The table lists mean nearest-neighbour distances for 17 crystals of three elements, calculated with CHGNet 0.3.0 in the chgnet package. Unlike the other columns, mean atomic mass needs no calculation beyond the formula.

```
crystal                   mean nearest-neighbour distance (Å)  mean atomic mass (u)
ZrHfN2 (R-3m)                                          2.2696                  74.4
WMoO5 (I4mm)                                           1.8790                  51.4
AlNiF5 (Immm)                                          1.8273                  25.8
TiNbGe4 (F222)                                         2.6834                  71.9
BaNi3O4 (Cmmm)                                         2.0104                  47.2
HfPbN2 (P4/nmm)                                        2.1207                 103.4
SrVO3 (cubic perovskite)                               2.1147                  37.3
Fe2PbO4 (Ama2)                                         1.9654                  54.7
Pb4TeSe3 (Pm-3m)                                       3.1503                 149.2
Ga2PN (R3m)                                            2.1016                  46.1
NiPtSi2 (Pmc2_1)                                       2.3658                  77.5
SnSiO4 (P-42_1m)                                       1.8424                  35.1
TaNb3C4 (P-6m2)                                        2.1525                  63.5
Sn4Se3S (Pm-3m)                                        3.0054                  93.0
Mn3Co3Sn2 (Amm2)                                       2.4714                  72.4
W3MoO12 (Pmmm)                                         1.9284                  52.5
Cd4Se3S (P-43m)                                        2.6216                  89.8
```

Of all crystals here, Pb4TeSe3 has the largest mean nearest-neighbour distance and AlNiF5 the smallest. The mean nearest-neighbour distance and the mean atomic mass tend to rise together: a larger mean nearest-neighbour distance mostly comes with a higher mean atomic mass.

The trend fails for TiNbGe4 against HfPbN2. Mean nearest-neighbour distance: 2.6834 Å and 2.1207 Å. Mean atomic mass: 71.9 u and 103.4 u. So TiNbGe4 has the larger mean nearest-neighbour distance, yet its mean atomic mass is lower. SrVO3 is also an exception. Its mean nearest-neighbour distance is larger than that of W3MoO12 (2.1147 Å against 1.9284 Å), yet its mean atomic mass is lower (37.3 u against 52.5 u). HfPbN2 and SrVO3 match in mean nearest-neighbour distance (2.1207 Å against 2.1147 Å) but not in mean atomic mass (103.4 u against 37.3 u).